**A survey of maximum shift of a host atom, defect formation energy and outward shift of the neighbours in silicon vacancies in crystals that contain tin**

For 16 silicon vacancies in crystals that contain tin we collect here the maximum shift of a host atom, defect formation energy and outward shift of the neighbours, obtained from calculations with PBEsol in GPAW.

```
crystal    crystal structure                                                                             defect  max. shift of a host atom (Å)  defect formation energy (eV)  mean outward shift of neighbours (Å)
Si2GeSnC2              I-4m2                                                       Si vacancy, cell of 29 atoms                            0.5                         0.436                                 0.322
SiSnC2                  P3m1                                                       Si vacancy, cell of 35 atoms                            0.4                         7.255                                 0.276
Si4SnC5                  R3m                                         Si vacancy (site 2 of 4), cell of 39 atoms                            0.3                         7.082                                 0.248
Si4Ge3Sn                P3m1                               Si vacancy (next to 3 Ge and 1 Si), cell of 31 atoms                            0.3                         2.428                                −0.167
Si5Ge6Sn                  Cm                                         Si vacancy (site 4 of 5), cell of 35 atoms                            0.3                         2.469                                −0.221
Si14GeSn               P-42m                                         Si vacancy (site 1 of 5), cell of 31 atoms                            0.6                         3.002                                −0.222
SiGeSn                  P3m1                                        Si vacancy (next to 4 Sn), cell of 23 atoms                            0.5                         1.383                                −0.229
Si5GeSn2               P-42m                         Si vacancy (next to 1 Ge, 1 Si and 2 Sn), cell of 31 atoms                            0.5                         1.964                                −0.242
Si5Sn3                 P-43m                               Si vacancy (next to 1 Si and 3 Sn), cell of 31 atoms                            0.3                         2.136                                −0.258
Si4Ge5Sn                 R3m                                         Si vacancy (site 2 of 4), cell of 29 atoms                            0.4                         2.478                                −0.285
Si5Sn2C                 Cmm2                                         Si vacancy (site 1 of 3), cell of 31 atoms                            0.6                         0.805                                −0.312
Si2Ge3Sn               I-4m2                                                       Si vacancy, cell of 29 atoms                            0.6                         2.132                                −0.430
Si3Sn                    R3m                               Si vacancy (next to 3 Si and 1 Sn), cell of 27 atoms                            2.1                         1.596                                −0.458
Si5Sn                 P2_1/m                                         Si vacancy (site 1 of 5), cell of 23 atoms                            0.8                         2.140                                −0.479
Si2Ge2Sn                  Cm                               Si vacancy (next to 3 Ge and 1 Si), cell of 29 atoms                            1.9                         1.893                                −0.554
Si7Sn                     Pm  Si vacancy (site 2 of 7), −1% biaxial strain in the (001) plane, cell of 31 atoms                            2.0                         1.359                                −0.564
```

The outward shift of the neighbours spans a range from −0.564 Å for the Si vacancy in Si7Sn to 0.322 Å for the Si vacancy in Si2GeSnC2. The maximum shift of a host atom and the outward shift of the neighbours broadly run against each other: where the maximum shift of a host atom is larger, the outward shift of the neighbours is usually smaller. The tendency breaks down for the Si vacancy in Si2GeSnC2 and the Si vacancy in Si5Sn3: the Si vacancy in Si2GeSnC2 has the larger maximum shift of a host atom of the two (0.5 Å against 0.3 Å), yet its outward shift of the neighbours (0.322 Å) is larger than that of the Si vacancy in Si5Sn3 (−0.258 Å). A further exception involves the Si vacancy in Si14GeSn and the Si vacancy in Si4Ge5Sn: the Si vacancy in Si14GeSn has the larger maximum shift of a host atom (0.6 Å against 0.4 Å), yet its outward shift of the neighbours is larger than that of the Si vacancy in Si4Ge5Sn (−0.222 Å against −0.285 Å). Averaged over the 4 crystals that contain carbon, the outward shift of the neighbours is 0.134 Å, compared with −0.342 Å for the remaining ones.